# Calculated mean nearest-neighbour distance, minimum optical phonon frequency and minimum direct gap of crystals of space group P-6m2

Listed below are the calculated mean nearest-neighbour distance, minimum optical phonon frequency and minimum direct gap of 12 crystals of space group P-6m2. All values come from PBE+D3(BJ) calculations carried out in GPAW.

| crystal | mean nearest-neighbour distance (Å) | min. optical phonon at Γ (cm⁻¹) | minimum direct gap (eV) |
|---|---|---|---|
| AlBAsN | 1.8811 | -69.07 | 0.6 |
| WMo3S8 | 2.4014 | 22.67 | 1.6 |
| B4AsN3 | 1.6213 | -537.18 | 0.4 |
| WMoTe4 | 2.7143 | 29.94 | 1.0 |
| WMoSe4 | 2.5297 | 28.77 | 1.3 |
| WMoS4 | 2.4035 | 33.14 | 1.5 |
| WMoO4 | 2.0385 | 24.34 | 1.3 |
| GaS | 2.3556 | 24.13 | 1.5 |
| B2PN | 1.6829 | -233.08 | 0.4 |
| B4PN3 | 1.5725 | -494.53 | 0.3 |
| GaSe | 2.4666 | 20.43 | 0.8 |
| GaTe | 2.5632 | 20.59 | 0.5 |

Crystals with a larger minimum direct gap tend to have a higher minimum optical phonon frequency as well. The tendency does not hold for every pair. For WMo3S8, the minimum direct gap is larger than for WMoTe4 (1.6 eV and 1.0 eV), but the minimum optical phonon frequency is lower (22.67 cm⁻¹ and 29.94 cm⁻¹).

The mean minimum optical phonon frequency is -333.46 cm⁻¹ for the 4 crystals that contain boron and 25.50 cm⁻¹ for the others. The minimum optical phonon frequency is highest for WMoS4, at 33.14 cm⁻¹, and lowest for B4AsN3, at -537.18 cm⁻¹. For GaS 24.13 cm⁻¹, GaSe 20.43 cm⁻¹, GaTe 20.59 cm⁻¹, where one element is replaced by the next one down its group, the minimum optical phonon frequency does not follow a single direction. A remark on the table: any negative phonon frequency represents an imaginary one. The structure in question is therefore not stable as given.